**Crystals of the Cu3Au type that contain selenium and their lattice parameter a and density**

Here we collect 19 crystals of the Cu3Au type that contain selenium. For each one the table gives the lattice parameter a and density, calculated with PBE using VASP.

```
crystal  a (Å)  density (g/cm³)
Ta3Se    4.139             14.6
Ru3Se    3.868             11.0
Pb3Se    4.914              9.8
PtSe3    4.243              9.4
Cu3Se    3.807              8.1
BiSe3    4.553              7.8
PbSe3    4.594              7.6
Sn3Se    4.752              6.7
NiSe3    4.199              6.6
As3Se    4.286              6.4
In3Se    4.803              6.4
AsSe3    4.333              6.4
ZnSe3    4.329              6.2
Ti3Se    3.990              5.8
BSe3     4.196              5.6
BeSe3    4.217              5.4
MgSe3    4.397              5.2
Mg3Se    4.456              2.9
Ca3Se    5.047              2.6
```

The largest lattice parameter a in the table belongs to Ca3Se (5.047 Å). The smallest lattice parameter a belongs to Cu3Se (3.807 Å). Knowing the lattice parameter a of one of these crystals tells you little about its density.